### Crystals that contain copper: densities of states near the Fermi level

For 17 crystals that contain copper, the table gives densities of states near the Fermi level. The values come from PBEsol calculations that I run in Elk. Unlike the other columns, the mean atomic mass follows directly from the formula.

| crystal | DOS within 0.2 eV of the Fermi level (states/eV per atom) | mean atomic mass (u) |
|---|---|---|
| Ta2Cu3 (P4/nmm) | 0.74 | 110.51 |
| Cu2AgAu (P4/mmm) | 0.26 | 107.98 |
| CuAgSn2 (P-3m1) | 0.34 | 102.21 |
| CuAgPdSn (F-43m) | 0.33 | 99.14 |
| TaCu3 (Cu3Au type) | 1.50 | 92.90 |
| InCu2Ag (F-43m) | 0.27 | 87.45 |
| Cu2AgPd (P4/mmm) | 0.29 | 85.35 |
| CuSiSb2 (P4/mmm) | 0.50 | 83.79 |
| YCu (CsCl type) | 0.58 | 76.23 |
| ZnCu (CsCl type) | 0.24 | 64.46 |
| AlCu2Ru (Heusler) | 0.60 | 63.79 |
| AlNiCuMo (P4mm) | 0.50 | 61.29 |
| GaCuS2 (P4/mmm) | 0.37 | 49.35 |
| TiAlNiCu (P4mm) | 0.84 | 49.27 |
| AlCu (CsCl type) | 0.32 | 45.26 |
| Al2NiCu (P4/mmm) | 0.22 | 44.05 |
| Al4Ni3Cu (P4/mmm) | 0.31 | 43.44 |

Of all the crystals here, TaCu3 comes out with the highest density of states near the Fermi level (1.50 states/eV per atom), while Al2NiCu has the lowest (0.22 states/eV per atom). Here the density of states near the Fermi level and the mean atomic mass seem unrelated, at least in any way the table makes clear. Calculations of this kind cannot show that all of these crystals can be made. Some of them exist only on paper.